The table lists the net spin moments per atom of 9 crystals that contain germanium, as calculated with revTPSS in VASP. All structures had previously been relaxed using PBE. The mean atomic mass was obtained from the formula, not from the calculations. Calculations of this kind leave open whether all of these crystals can be made, and some of them exist only on paper.

| crystal | net moment per atom (μB) | mean atomic mass (u) |
|---|---|---|
| CrCuGe2O6 (R3) | 0.30 | 36 |
| CoGe2TeO6 (Fm-3m) | 0.30 | 43 |
| CoCuGe2O6 (R3) | 0.40 | 36 |
| ZrFe3Mo3Ge6 (Cmm2) | 0.56 | 76 |
| Mn3GeC (Pm-3m) | 0.57 | 50 |
| LiFe6SiGe3 (R3m) | 1.04 | 53 |
| MnFe5Ge2Sn2 (Cm) | 1.13 | 72 |
| Mn3Ge (P6_3/mmc) | 1.25 | 59 |
| Mn3Ge (Cu3Au type) | 1.45 | 59 |

In general, the mean atomic mass is higher where the net spin moment per atom is larger. One exception is given by Mn3Ge (P6_3/mmc) and ZrFe3Mo3Ge6, with values of net spin moment per atom of 1.25 μB and 0.56 μB and values of mean atomic mass of 59 u and 76 u. Here the crystal with the larger net spin moment per atom, Mn3Ge (P6_3/mmc), has the lower mean atomic mass. The 3 crystals that contain oxygen have a mean net spin moment per atom of 0.33 μB, against 1.00 μB for the remaining crystals.